**Crystals of space group Pm that contain germanium: density, mean nearest-neighbour distance and formation energy**

Calculated with PBEsol in GPAW 26.7.0, the density, mean nearest-neighbour distance and formation energy of 16 crystals of space group Pm that contain germanium are set out below.

```
crystal	density (g/cm³)	mean nearest-neighbour distance (Å)	formation energy (eV/atom)
MgGeO2	3.886	1.9157	-1.76
SiGe	3.900	2.3851	0.02
Si2GeN4	3.912	1.7606	-0.82
Si5Ge5C2	4.135	2.1772	0.37
ZrHfGe2O8	4.167	1.8402	-2.53
Si7Ge3SnC5	4.500	2.0181	0.40
SiGeSn3	5.218	2.5888	0.08
ZrTi3Si2Ge2	5.725	2.5300	-0.78
ZrNiSiGe	6.756	2.4529	-0.46
ZrNiPd2Ge4	8.363	2.4542	-0.42
Ni2PdPtSi2Ge2	9.220	2.3487	-0.51
Ni3PtGe4	9.858	2.3650	-0.41
PdPt7Si7Ge	11.996	2.4303	-0.68
PdPtIr2Si2Ge2	12.258	2.4223	-0.59
Pt4Si3Ge	12.742	2.4346	-0.66
Ni3Pt3SiGe2	12.935	2.3616	-0.46
```

There is no evident connection here between formation energy and mean nearest-neighbour distance. The mean formation energy is -0.34 eV/atom for the 12 crystals that contain silicon and -1.28 eV/atom for the remainder. At 0.40 eV/atom, the formation energy of Si7Ge3SnC5 is the highest in the table. The formation energy of ZrHfGe2O8, at -2.53 eV/atom, is the lowest.